Below are 6 crystals that contain nickel. Their formation energy and Drude plasma energy come from calculations with PBE, run in VASP 6.6.1.

| crystal | structure | formation energy (eV/atom) | Drude plasma energy (eV) |
|---|---|---|---|
| NiIr | Pmmm | 0.03 | 5.209 |
| HfNiRuSi2 | I-4m2 | -0.72 | 4.526 |
| NiPtGe | P3m1 | -0.29 | 4.945 |
| ZrNiPtSi2 | I-4m2 | -0.85 | 4.747 |
| LuNi2B2C | I4/mmm | -0.51 | 4.647 |
| AlCo2Ni | Pmmm | -0.17 | 4.795 |

The formation energy is highest for NiIr (0.03 eV/atom) and lowest for ZrNiPtSi2 (-0.85 eV/atom). Most crystals with a higher formation energy also have a higher Drude plasma energy. This is a tendency, not a strict rule. HfNiRuSi2 and ZrNiPtSi2 go against this tendency. HfNiRuSi2 has the higher formation energy of the two (-0.72 eV/atom and -0.85 eV/atom), but its Drude plasma energy of 4.526 eV is lower than that of ZrNiPtSi2, which is 4.747 eV.